# Shear modulus, minimum optical phonon frequency and elastic constant C12 across crystals of space group P-6m2

For 8 crystals of space group P-6m2, the table gives the shear modulus, minimum optical phonon frequency and elastic constant C12 as rVV10 calculations in the unnamed code yield them.

<table>
<tr><th>crystal</th><th>shear modulus (GPa)</th><th>min. optical phonon at Γ (cm⁻¹)</th><th>C12 (GPa)</th></tr>
<tr><td>TiMo3Te8</td><td>20.89</td><td>15</td><td>33</td></tr>
<tr><td>GaInSeS</td><td>15.95</td><td>19</td><td>24</td></tr>
<tr><td>TiMo3Se8</td><td>26.07</td><td>15</td><td>45</td></tr>
<tr><td>W3MoO8</td><td>59.29</td><td>16</td><td>168</td></tr>
<tr><td>TaNbS4</td><td>30.89</td><td>29</td><td>64</td></tr>
<tr><td>NbWSe4</td><td>26.86</td><td>20</td><td>43</td></tr>
<tr><td>TiMo3S8</td><td>30.18</td><td>19</td><td>58</td></tr>
<tr><td>NbWS4</td><td>30.41</td><td>23</td><td>59</td></tr>
</table>

GaInSeS has the lowest shear modulus of the set and W3MoO8 the highest, with 15.95 GPa and 59.29 GPa. As a rule, the crystals with the higher elastic constant C12 also show the higher shear modulus. TiMo3Se8 and NbWSe4 run against this trend: TiMo3Se8 has the higher elastic constant C12 (45 GPa against 43 GPa), yet its shear modulus is lower, 26.07 GPa against 26.86 GPa. The 3 crystals that contain tungsten have a mean shear modulus of 38.85 GPa, the others one of 24.80 GPa. Down one group of the periodic table, with only one element changing, the shear modulus falls at each step: TiMo3S8 30.18 GPa, TiMo3Se8 26.07 GPa, TiMo3Te8 20.89 GPa.